MACE calculations at the MACE-MPA-0 level were carried out for 17 gallium-doped crystals, and the resulting change in volume per atom and distance to the site's neighbours are tabulated below.

| crystal | crystal structure | defect | change in volume (%) | mean distance to neighbours (Å) |
|---|---|---|---|---|
| Si3Ge3N8 | Cc | Ga-doped, cell of 28 atoms | 0.4 | 1.90 |
| Cr2CoO4 | spinel | Ga-doped, cell of 28 atoms | -0.4 | 1.90 |
| MgZnO2 | P3m1 | Ga-doped, cell of 36 atoms | 0.5 | 1.91 |
| Mg3CdO4 | P-4m2 | Ga-doped, cell of 32 atoms | 0.3 | 1.91 |
| ZnGeO3 | R-3 | Ga-doped, cell of 40 atoms | 0.3 | 2.01 |
| Cu2ZnSnS4 | I-42m | Ga-doped, cell of 32 atoms | 0.3 | 2.35 |
| Si2Ge3Sn | Cm | Ga-doped, cell of 24 atoms | -1.9 | 2.44 |
| Sc3InB | Pm-3m | Ga-doped, cell of 35 atoms | 3.1 | 2.51 |
| MgSe | wurtzite | Ga-doped, cell of 48 atoms | -0.9 | 2.51 |
| MnCo2Sn | Heusler | Ga-doped, cell of 32 atoms | -1.4 | 2.52 |
| SiGe4Sn3 | P3m1 | Ga-doped, cell of 32 atoms | 0.6 | 2.58 |
| BeCdHgSe3 | P3m1 | Ga-doped, cell of 24 atoms | 3.9 | 2.67 |
| HfPdSi | Pnma | Ga-doped, cell of 24 atoms | 0.7 | 2.71 |
| FeCoPd2 | Pmmm | Ga-doped, cell of 32 atoms | 0.3 | 2.72 |
| Cd3Te2Se | C222 | Ga-doped, cell of 24 atoms | -0.7 | 2.77 |
| HgPd | P4/mmm | Ga-doped, cell of 32 atoms | -0.7 | 2.87 |
| Sc2Al | P6_3/mmc | Ga-doped, cell of 36 atoms | -0.2 | 3.08 |

- The values in the table give no indication of a clear link between the distance to the site's neighbours and the change in volume per atom.
- A mean distance to the site's neighbours of 1.93 Å is found for the 4 crystals that contain oxygen, compared with 2.59 Å for the remainder.
- Although Ga-doped BeCdHgSe3 and Ga-doped HfPdSi have almost equal distances to the site's neighbours, 2.67 Å and 2.71 Å, their changes in volume per atom are clearly different, at 3.9 % and 0.7 %.